Crystals of space group P6/mmm: computed elastic constant C13, longitudinal speed of sound and Debye temperature

Calculations with PBEsol in CP2K were carried out for 14 crystals of space group P6/mmm, and the resulting elastic constant C13, longitudinal speed of sound and Debye temperature are collected in the table.

| crystal | C13 (GPa) | longitudinal speed of sound (km/s) | elastic Debye temperature (K) |
|---|---|---|---|
| WB2 | 273 | 6.5 | 569 |
| MoB2 | 244 | 8.5 | 768 |
| NbB2 | 195 | 9.2 | 876 |
| VB2 | 134 | 11.0 | 1157 |
| HfB2 | 126 | 7.3 | 728 |
| TiB2 | 107 | 11.7 | 1233 |
| YB2 | 85 | 8.6 | 797 |
| In2Ni3Au | 69 | 4.3 | 282 |
| Ti | 60 | 6.5 | 466 |
| Zr | 51 | 4.9 | 298 |
| YAg2 | 48 | 3.6 | 205 |
| Hf | 46 | 3.8 | 258 |
| SrIn2 | 25 | 3.2 | 205 |
| SrGa2 | 19 | 4.3 | 291 |

The highest elastic constant C13 in the table is found for WB2 (273 GPa), and the lowest elastic constant C13 for SrGa2 (19 GPa). On the whole, elastic constant C13 increases along with longitudinal speed of sound: where the longitudinal speed of sound is higher, the elastic constant C13 is usually higher too.

An exception is found for TiB2 and WB2: TiB2 has the higher longitudinal speed of sound of the two (11.7 km/s against 6.5 km/s), yet its elastic constant C13 is lower (107 GPa against 273 GPa). Although the longitudinal speed of sound is nearly equal for MoB2 (8.5 km/s) and YB2 (8.6 km/s), their elastic constant C13 differs clearly: 244 GPa against 85 GPa. The mean elastic constant C13 is 166 GPa for the 7 crystals that contain boron and 45 GPa for all others in the table.